# The maximum shift of a host atom, outward shift of the neighbours and defect formation energy of indium vacancies

Calculations with r2SCAN, run in the unnamed plane-wave code, supply the maximum shift of a host atom, outward shift of the neighbours and defect formation energy of the 19 indium vacancies in the table.

```
crystal       crystal structure                                                       defect  max. shift of a host atom (Å)  mean outward shift of neighbours (Å)  defect formation energy (eV)
Sc3InN4                    R-3m                                 In vacancy, cell of 31 atoms                          0.110                                  0.11                         5.511
GaInTe2                  P4/mmm                                 In vacancy, cell of 31 atoms                          0.051                                  0.02                         0.521
Sc3InO                    Pm-3m                                 In vacancy, cell of 34 atoms                          0.027                                  0.00                         3.696
Zr2InC                 P6_3/mmc                                 In vacancy, cell of 31 atoms                          0.030                                  0.00                         2.806
In3Cu8Sn                    R3m  In vacancy (next to 12 Cu, 1 In and 3 Sn), cell of 35 atoms                          0.463                                 -0.07                         0.419
Al3In                    I4/mmm                                 In vacancy, cell of 35 atoms                          0.141                                 -0.12                         0.240
Al3GaIn2As6                C2/m                                 In vacancy, cell of 35 atoms                          0.638                                 -0.12                         0.934
InAgSe2                   I-42d                                 In vacancy, cell of 31 atoms                          0.235                                 -0.16                         4.024
Ga3InAs4                  P-43m                                 In vacancy, cell of 31 atoms                          0.246                                 -0.25                         3.615
Ga2InP3                  P6_3mc                                 In vacancy, cell of 35 atoms                          0.370                                 -0.25                         3.898
Ga2In3As2P3                Imm2                   In vacancy (site 2 of 3), cell of 29 atoms                          0.313                                 -0.26                         4.158
GaInAs2                     R3m                                 In vacancy, cell of 27 atoms                          0.428                                 -0.30                         3.454
In6As5P                      Cm                   In vacancy (site 3 of 6), cell of 35 atoms                          0.331                                 -0.31                         3.913
Ga2In3As5                  Imm2                   In vacancy (site 1 of 2), cell of 29 atoms                          0.420                                 -0.34                         3.675
In4SbAs3                     Cm                   In vacancy (site 5 of 6), cell of 31 atoms                          0.656                                 -0.37                         2.992
Al2Ga2In3Sb7                R3m                   In vacancy (site 2 of 3), cell of 41 atoms                          0.473                                 -0.40                         2.423
Ga4In3Sb6As                  Cm                   In vacancy (site 3 of 3), cell of 27 atoms                          0.474                                 -0.42                         2.442
In7SbAs6                  I-4m2                   In vacancy (site 4 of 4), cell of 27 atoms                          0.739                                 -0.53                         2.883
In6SbAsP4                  C222    In vacancy (next to 1 As, 2 P and 1 Sb), cell of 23 atoms                          2.239                                 -0.64                         3.097
```

On the whole, the maximum shift of a host atom falls as the outward shift of the neighbours rises: where the outward shift of the neighbours is larger, the maximum shift of a host atom is mostly smaller. One exception involves the In vacancy in Al3GaIn2As6 and the In vacancy in In6As5P. Although the In vacancy in Al3GaIn2As6 has the larger outward shift of the neighbours, with -0.12 Å against -0.31 Å, its maximum shift of a host atom of 0.638 Å is larger than that of the In vacancy in In6As5P, 0.331 Å. Of all entries, the In vacancy in Sc3InN4 shows the largest outward shift of the neighbours (0.11 Å), while the In vacancy in In6SbAsP4 shows the smallest (-0.64 Å).